# Films that contain gallium: calculated work function and density of states near the Fermi level

Using PBEsol as implemented in Quantum ESPRESSO 7.5, we computed the work function and density of states near the Fermi level of 8 films that contain gallium. The table below summarizes these values.

```
crystal        crystal structure                    film  work function (eV)  DOS within 0.2 eV of the Fermi level (states/eV per atom)
LaGa2(11-20)              P6/mmm                  10.7 Å                 3.9                                                        0.9
Ti3Al2Ga(100)                  –  8 Å, Al at the surface                 4.0                                                        1.2
Ta9Ga4B2(100)                  –  10 Å, B at the surface                 4.3                                                        0.7
TiGaSb(100)                 Fdd2                   5.3 Å                 4.5                                                        0.8
Li3Ga2Pd(010)                  –  9 Å, Pd at the surface                 4.3                                                        0.5
AlGaNi2(110)                   –  8 Å, Ga at the surface                 4.8                                                        0.5
TiGaN2(001)                    –  8 Å, Ti at the surface                 2.4                                                        0.4
Zr3GaSb2(001)                  –  8 Å, Ga at the surface                 3.7                                                        0.7
```

Across these crystals, knowing the density of states near the Fermi level says little about the work function. The values of the work function span from 2.4 eV, found for TiGaN2(001), to 4.8 eV, found for AlGaNi2(110).